### Summary of change in volume per atom, substitution energy and distance to the site's neighbours across hydrogen-doped crystals that contain oxygen

You'll find 11 hydrogen-doped crystals that contain oxygen listed below together with their change in volume per atom, substitution energy and distance to the site's neighbours, each calculated with SevenNet-l3i5 using SevenNet.

```
crystal    crystal structure                                                               defect  change in volume (%)  substitution energy (eV)  mean distance to neighbours (Å)
SiO2                  P6_322                                            H-doped, cell of 36 atoms                -0.884                     5.476                            1.513
CuO                 P4_2/mmc                                            H-doped, cell of 32 atoms                -0.883                     2.015                            1.877
In2Si2O7               Fd-3m                                            H-doped, cell of 44 atoms                -0.330                     3.942                            2.008
Ta2O5                   Cmmm                                            H-doped, cell of 28 atoms                 0.058                     4.363                            2.015
K2TaBiO6               Fm-3m                                            H-doped, cell of 30 atoms                 1.549                     1.960                            2.120
Ga2O3                   Ia-3                                            H-doped, cell of 40 atoms                 1.227                     4.228                            2.136
Mg4ZnO5                 R-3m                                            H-doped, cell of 40 atoms                 0.379                     4.907                            2.148
ZrO2                  P2_1/c                                            H-doped, cell of 24 atoms                 0.006                     4.979                            2.157
GeSn3O8                 Immm                                            H-doped, cell of 24 atoms                 2.736                     3.761                            2.170
YAuO2               P6_3/mmc  H-doped, −1.5% biaxial strain in the (0001) plane, cell of 32 atoms                -1.187                     3.750                            2.186
SiBi12O20                I23                                            H-doped, cell of 33 atoms                 0.551                     3.464                            2.344
```

Comparing change in volume per atom with substitution energy across these crystals, I find no recognisable pattern. H-doped SiO2 has the highest substitution energy in the table, at 5.476 eV, and H-doped K2TaBiO6 the lowest, at 1.960 eV. Compare H-doped GeSn3O8 and H-doped YAuO2: nearly equal in substitution energy (3.761 eV, 3.750 eV), yet clearly apart in change in volume per atom (2.736 %, -1.187 %). These are neutral defects, and the energies are for atoms swapped with the pure elements.